### A table of films with (001) faces with their surface energy and work function

Below are 18 films with (001) faces. Their surface energy and work function come from PBE calculations carried out in CP2K.

```json
[
  {"crystal": "PdSbTe(001)", "crystal structure": "P2_13", "film": "10.0 Å", "surface energy (J/m²)": 0.406, "work function (eV)": 4.572},
  {"crystal": "RhSe2(001)", "crystal structure": "Pa-3", "film": "6.1 Å", "surface energy (J/m²)": 0.515, "work function (eV)": 4.776},
  {"crystal": "BaPtAs(001)", "crystal structure": "P2_13", "film": "6.8 Å", "surface energy (J/m²)": 0.608, "work function (eV)": 3.292},
  {"crystal": "Ni3Sn2Sb2(001)", "crystal structure": "C2/m", "film": "10.4 Å", "surface energy (J/m²)": 0.616, "work function (eV)": 4.220},
  {"crystal": "NbGe2(001)", "crystal structure": "I4/mmm", "film": "12.7 Å", "surface energy (J/m²)": 1.074, "work function (eV)": 4.276},
  {"crystal": "LaNiSi2(001)", "crystal structure": "Cmcm", "film": "8.2 Å", "surface energy (J/m²)": 1.272, "work function (eV)": 3.802},
  {"crystal": "CoNiSi2(001)", "crystal structure": "P2_1", "film": "8.9 Å", "surface energy (J/m²)": 1.275, "work function (eV)": 4.673},
  {"crystal": "NbPS(001)", "crystal structure": "Immm", "film": "6.0 Å", "surface energy (J/m²)": 1.399, "work function (eV)": 5.141},
  {"crystal": "Pd(001)", "crystal structure": "fcc", "film": "9.9 Å", "surface energy (J/m²)": 1.543, "work function (eV)": 4.846},
  {"crystal": "Pd2Pt(001)", "crystal structure": "I4/mmm", "film": "17.8 Å", "surface energy (J/m²)": 1.560, "work function (eV)": 5.034},
  {"crystal": "ZrSi2(001)", "crystal structure": "Cmcm", "film": "3.7 Å", "surface energy (J/m²)": 1.597, "work function (eV)": 4.399},
  {"crystal": "YIn2N3(001)", "crystal structure": "Immm", "film": "5.0 Å", "surface energy (J/m²)": 1.884, "work function (eV)": 4.907},
  {"crystal": "Ti2C(001)", "crystal structure": "Fd-3m", "film": "6.5 Å", "surface energy (J/m²)": 1.937, "work function (eV)": 3.814},
  {"crystal": "Ta3Si4Ge2(001)", "crystal structure": "C2", "film": "20.0 Å", "surface energy (J/m²)": 1.993, "work function (eV)": 4.394},
  {"crystal": "NbPdSi(001)", "crystal structure": "Pnma", "film": "11.2 Å", "surface energy (J/m²)": 2.184, "work function (eV)": 4.302},
  {"crystal": "CoNiSi(001)", "crystal structure": "Pnma", "film": "10.5 Å", "surface energy (J/m²)": 2.246, "work function (eV)": 4.543},
  {"crystal": "NiB(001)", "crystal structure": "Cmcm", "film": "10.4 Å", "surface energy (J/m²)": 2.532, "work function (eV)": 5.221},
  {"crystal": "Ta(001)", "crystal structure": "bcc", "film": "6.6 Å", "surface energy (J/m²)": 2.796, "work function (eV)": 3.861}
]
```

The surface energy and the work function vary here without a clear connection.